# Crystals of space group P4/mmm that contain oxygen: transverse speed of sound, elastic constant C11 and bulk modulus

Here are 10 crystals of space group P4/mmm that contain oxygen with their transverse speed of sound, elastic constant C11 and bulk modulus. These values come from SevenNet-l3i5 calculations run in SevenNet 0.13.0. Unlike the other columns, the mean atomic mass is simply worked out from the formula.

\begin{tabular}{lrrrr}
\hline
crystal & transverse speed of sound (km/s) & mean atomic mass (u) & C11 (GPa) & bulk modulus (GPa) \\
\hline
LaScAl2O6 & 4.2 & 33 & 297 & 198.8 \\
Sr2TaFeO6 & 3.7 & 51 & 313 & 150.8 \\
NbAlPb2O6 & 3.3 & 63 & 297 & 165.2 \\
SrHf2PbO6 & 3.2 & 75 & 327 & 164.5 \\
ZrTiPb2O6 & 3.2 & 65 & 269 & 162.8 \\
La3Al2RuO9 & 3.1 & 48 & 294 & 187.4 \\
Ba2HfPbO6 & 3.1 & 76 & 247 & 126.5 \\
CaNb2PbO6 & 3.0 & 53 & 330 & 162.4 \\
KCeRu2O6 & 2.8 & 48 & 290 & 193.9 \\
Sr6GaBiO2 & 1.9 & 84 & 52 & 28.6 \\
\hline
\end{tabular}

Looking down the columns, crystals with a higher mean atomic mass usually show a lower bulk modulus. Compare SrHf2PbO6 with Sr2TaFeO6. Although SrHf2PbO6 has the higher mean atomic mass, 75 u against 51 u, its bulk modulus of 164.5 GPa is higher than that of Sr2TaFeO6, 150.8 GPa.

If you take the 3 entries that contain strontium, their bulk modulus averages 114.6 GPa. For the others the average is 171.0 GPa. Of all the entries, Sr6GaBiO2 has the lowest bulk modulus (28.6 GPa), while LaScAl2O6 has the highest (198.8 GPa).